The following table holds electron affinity, ionisation energy, surface energy and minimum direct gap of 15 films with (11-20) faces, as computed with PBEsol in GPAW.

| crystal | crystal structure | film | electron affinity (eV) | ionisation energy (eV) | surface energy (J/m²) | minimum direct gap (eV) |
|---|---|---|---|---|---|---|
| CsBiF6(11-20) | R-3 | 8.0 Å | 6.21 | 9.65 | 0.068 | 3.4 |
| AlAuTe2(11-20) | R3m | 4.5 Å | 3.54 | 5.49 | 0.085 | 2.0 |
| Hg2AsI(11-20) | R3m | 9.0 Å | 3.88 | 5.24 | 0.111 | 1.4 |
| Na3I2Br(11-20) | P-6m2 | 4.3 Å | 2.44 | 6.56 | 0.140 | 4.1 |
| GaInBi2(11-20) | P3m1 | 4.6 Å | 3.56 | 4.65 | 0.288 | 1.1 |
| Cs4CuRhC4(11-20) | P-3m1 | 8.4 Å | 1.39 | 2.02 | 0.301 | 0.7 |
| Mg2AsI(11-20) | R3m | 6.6 Å | 3.56 | 4.93 | 0.372 | 1.4 |
| In2AsN(11-20) | R3m | 3.9 Å | 3.93 | 5.26 | 0.376 | 1.5 |
| LiAlS2(11-20) | R3m | 9.4 Å | 3.96 | 5.97 | 0.381 | 2.3 |
| CdS(11-20) | wurtzite | 6.2 Å | 4.08 | 6.09 | 0.428 | 2.0 |
| ZnS(11-20) | wurtzite | 9.5 Å | 3.54 | 6.15 | 0.487 | 2.6 |
| ZrHgS3(11-20) | R-3c | 13.2 Å | 5.26 | 6.18 | 0.493 | 0.9 |
| MgZnCdO3(11-20) | P3m1 | 8.3 Å | 4.43 | 5.63 | 0.950 | 1.3 |
| B2CS(11-20) | R3m | 5.8 Å | 4.22 | 4.71 | 1.321 | 1.0 |
| Al3InN4(11-20) | P3m1 | 6.4 Å | 4.00 | 5.51 | 1.836 | 1.5 |

The minimum direct gap spans from 0.7 eV for Cs4CuRhC4(11-20) to 4.1 eV for Na3I2Br(11-20). We see a general tendency for a larger minimum direct gap to go with a higher ionisation energy. Compare In2AsN(11-20) with ZrHgS3(11-20): the minimum direct gap of In2AsN(11-20) is larger (1.5 eV against 0.9 eV), and still its ionisation energy is lower, at 5.26 eV against 6.18 eV.